**Maximum atomic spin moments of crystals that contain oxygen**

The table below lists the maximum atomic spin moments of 12 crystals that contain oxygen, calculated with r2SCAN in VASP. The structures used here had been relaxed beforehand with PBE+U. We did not compute the mean atomic mass. It was obtained from the chemical formula.

```json
[
  {"crystal": "Ba2CaV2O8 (R-3m)", "max. spin moment of an atom (μB)": 0.00, "mean atomic mass (u)": 42},
  {"crystal": "RbVO3 (Pbcm)", "max. spin moment of an atom (μB)": 0.00, "mean atomic mass (u)": 37},
  {"crystal": "Ba3Ni2O5F2 (I4/mmm)", "max. spin moment of an atom (μB)": 1.15, "mean atomic mass (u)": 54},
  {"crystal": "V2NiTe2O10 (P-1)", "max. spin moment of an atom (μB)": 1.67, "mean atomic mass (u)": 38},
  {"crystal": "Sr3CoNiO6 (R-3c)", "max. spin moment of an atom (μB)": 1.71, "mean atomic mass (u)": 43},
  {"crystal": "Ba3LaMn2O8 (Amm2)", "max. spin moment of an atom (μB)": 3.42, "mean atomic mass (u)": 56},
  {"crystal": "FeAs2O6 (Pmna)", "max. spin moment of an atom (μB)": 3.67, "mean atomic mass (u)": 34},
  {"crystal": "Mn4Cr3CdO12 (R-3)", "max. spin moment of an atom (μB)": 3.76, "mean atomic mass (u)": 34},
  {"crystal": "FePbBiO5 (C2/m)", "max. spin moment of an atom (μB)": 3.92, "mean atomic mass (u)": 69},
  {"crystal": "CsFe2P6O18 (Cm)", "max. spin moment of an atom (μB)": 4.01, "mean atomic mass (u)": 27},
  {"crystal": "Mn2Os2O9 (Fdd2)", "max. spin moment of an atom (μB)": 4.28, "mean atomic mass (u)": 49},
  {"crystal": "V3Mn4HgO12 (R-3)", "max. spin moment of an atom (μB)": 4.37, "mean atomic mass (u)": 38}
]
```

Averaged over the 4 crystals that contain manganese, the maximum atomic spin moment was 3.96 μB. For the remaining crystals the mean was 2.02 μB. We found no clear connection between the mean atomic mass and the maximum atomic spin moment of these crystals.